Comparison of crystals of three elements by densities

Below are the densities of 15 crystals of three elements, obtained from PBEsol calculations in VASP. The mean atomic mass is not a calculated result but follows directly from the chemical formula.

| crystal | density (g/cm³) | mean atomic mass (u) |
|---|---|---|
| Ti2SiO6 (C222) | 2.3 | 24.4 |
| Ti2Al3Ru (I-4m2) | 5.0 | 46.3 |
| Co3Cu2Pd (P3m1) | 9.8 | 68.4 |
| AlCuCl4 (P-42c) | 2.7 | 38.7 |
| Pt2Te3Se (Pm) | 10.2 | 142.0 |
| Ta5VC4 (P-3m1) | 13.2 | 100.4 |
| In4NiAg (P4/mmm) | 8.2 | 104.3 |
| VZnAs (C2) | 7.5 | 63.7 |
| MgSn2O5 (Cmcm) | 5.4 | 42.7 |
| CsInS2 (I-42d) | 4.1 | 78.0 |
| AlIn2N3 (P-3m1) | 7.4 | 49.8 |
| Hf4C3N (Cmmm) | 13.2 | 95.5 |
| K4Cl3F (Pm-3m) | 2.1 | 35.2 |
| NaSnBi2 (P4/mmm) | 8.3 | 139.9 |
| CdSnP2 (P-4m2) | 4.9 | 73.3 |

Crystals with a higher mean atomic mass tend to have a higher density as well. Compared with AlIn2N3, CsInS2 has a higher mean atomic mass (78.0 u against 49.8 u) but a lower density (4.1 g/cm³ against 7.4 g/cm³), contrary to the trend. Although the atoms of CsInS2 are heavier than those of AlIn2N3, CsInS2 is the less dense crystal. Density is mean atomic mass over volume per atom, and the volume per atom of CsInS2, 31.412 Å³, exceeds that of AlIn2N3, 11.140 Å³, enough to outweigh the greater mass. Another counterexample concerns NaSnBi2 and Hf4C3N. Although NaSnBi2 has the higher mean atomic mass of the two (139.9 u versus 95.5 u), its density is lower (8.3 g/cm³ versus 13.2 g/cm³). Density is mean atomic mass divided by volume per atom, so the roomier packing of NaSnBi2 (28.138 Å³ per atom, against 12.000 Å³ for Hf4C3N) makes it less dense than Hf4C3N even though its atoms are heavier.